Below are LDA values of lattice parameter c, mean nearest-neighbour distance and minimum direct gap for 8 crystals of space group I4mm, all calculated with GPAW 26.7.0.

```
crystal     c (Å)  mean nearest-neighbour distance (Å)  minimum direct gap (eV)
WSiO5      8.4709                                1.708                    1.764
ZnSnO2     8.7404                                2.059                    1.394
TiWO5      9.1436                                1.824                    0.648
WSnO5      9.1814                                1.834                    2.500
ZrWO5      9.6179                                1.846                    1.304
KNa2CuO2  10.4502                                2.075                    2.035
LuMgScO4  11.0633                                1.908                    3.049
ScAlInN3  13.0093                                2.062                    0.855
```

The minimum direct gap is largest for LuMgScO4, at 3.049 eV, and smallest for TiWO5, at 0.648 eV. Compared across the table, lattice parameter c and minimum direct gap follow no evident pattern. The lattice parameter c of TiWO5 (9.1436 Å) is close to that of WSnO5 (9.1814 Å), yet their minimum direct gap values differ clearly (0.648 eV and 2.500 eV). Such calculations leave open whether all of these crystals can be made. Several are so far only on paper.